## Calculated electron affinity, minimum direct gap and ionisation energy of films that contain arsenic

The table below lists the electron affinity, minimum direct gap and ionisation energy of 14 films that contain arsenic, all calculated with WC in SIESTA. All calculations start from structures that were relaxed with r2SCAN in a previous step.

| crystal | crystal structure | film | electron affinity (eV) | minimum direct gap (eV) | ionisation energy (eV) |
|---|---|---|---|---|---|
| AlIn2SbAs2(100) | Imm2 | 4.3 Å | 3.635 | 1.433 | 5.07 |
| SrCuAs(11-20) | P6_3/mmc | 8.4 Å | 2.401 | 0.699 | 3.10 |
| Al3AsPN(11-20) | P3m1 | 3.7 Å | 3.743 | 1.654 | 5.40 |
| Al3GaIn2As3P3(010) | Cm | 18.2 Å | 4.014 | 1.331 | 5.10 |
| In5As4P(11-20) | R3m | 6.4 Å | 4.429 | 0.804 | 4.97 |
| Ga5As3P2(100) | Imm2 | 7.9 Å | 3.918 | 1.114 | 5.03 |
| In3As2P(100) | Imm2 | 6.4 Å | 4.444 | 0.981 | 5.00 |
| In2AsP(11-20) | R3m | 4.2 Å | 3.429 | 1.996 | 5.20 |
| GaAs(001) | Pa-3 | 6.9 Å | 3.859 | 1.675 | 5.24 |
| In5Sb2AsP2(11-20) | R3m | 4.4 Å | 3.505 | 1.736 | 5.07 |
| In3SbAsP(010) | Cm | 6.6 Å | 4.373 | 0.844 | 4.84 |
| ZnSnAsP(010) | Cc | 12.2 Å | 4.382 | 0.848 | 4.94 |
| GaIn4As5(100) | I-4 | 19.0 Å | 3.781 | 0.709 | 4.49 |
| AlGaInAs3(010) | Imm2 | 4.1 Å | 3.681 | 1.529 | 5.21 |

Crystals with a larger minimum direct gap tend to have a higher ionisation energy as well. Contrary to this tendency, In2AsP(11-20) has a larger minimum direct gap than Al3AsPN(11-20) (1.996 eV against 1.654 eV), while its ionisation energy is lower (5.20 eV against 5.40 eV).

You will find one more exception when you look at In5Sb2AsP2(11-20) and AlGaInAs3(010): the minimum direct gap of In5Sb2AsP2(11-20) is larger, 1.736 eV against 1.529 eV, while its ionisation energy is still lower, 5.07 eV compared with 5.21 eV. The minimum direct gap is largest for In2AsP(11-20), at 1.996 eV, and smallest for SrCuAs(11-20), at 0.699 eV. With minimum direct gaps of 0.699 eV and 0.709 eV, SrCuAs(11-20) and GaIn4As5(100) are practically alike in this respect, but their ionisation energies of 3.10 eV and 4.49 eV are clearly apart.